Crystals that contain niobium and their elastic constant C11 and electron–phonon coupling constant

Below, the table shows the elastic constant C11 and electron–phonon coupling constant of 8 crystals that contain niobium, as we calculate them with PBEsol in the unnamed code.

| crystal | C11 (GPa) | electron–phonon coupling λ |
|---|---|---|
| NbWC (P4/nmm) | 474 | 0.894 |
| TiNb2AlC2 (P6_3/mmc) | 369 | 0.254 |
| TaNbMoP3 (P3m1) | 318 | 0.268 |
| TiNbMo2N4 (P3m1) | 576 | 0.619 |
| TiNbN2 (P-3m1) | 586 | 0.576 |
| TiTa2NbC4 (I-4m2) | 724 | 0.630 |
| NbMoGe4 (P4/mmm) | 276 | 0.212 |
| TiNbN (P3m1) | 420 | 0.220 |

The largest electron–phonon coupling constant we find is that of NbWC, 0.894, and the smallest electron–phonon coupling constant is that of NbMoGe4, 0.212. As a rule, the table shows a larger electron–phonon coupling constant for crystals whose elastic constant C11 is higher. TiNbN2 does not follow this trend. Its elastic constant C11 is higher than that of NbWC (586 GPa against 474 GPa), but its electron–phonon coupling constant is smaller (0.576 against 0.894). We find a further exception in TiNbN and TaNbMoP3. Although TiNbN has the higher elastic constant C11 (420 GPa for TiNbN, 318 GPa for TaNbMoP3), its electron–phonon coupling constant of 0.220 is smaller than the 0.268 of TaNbMoP3.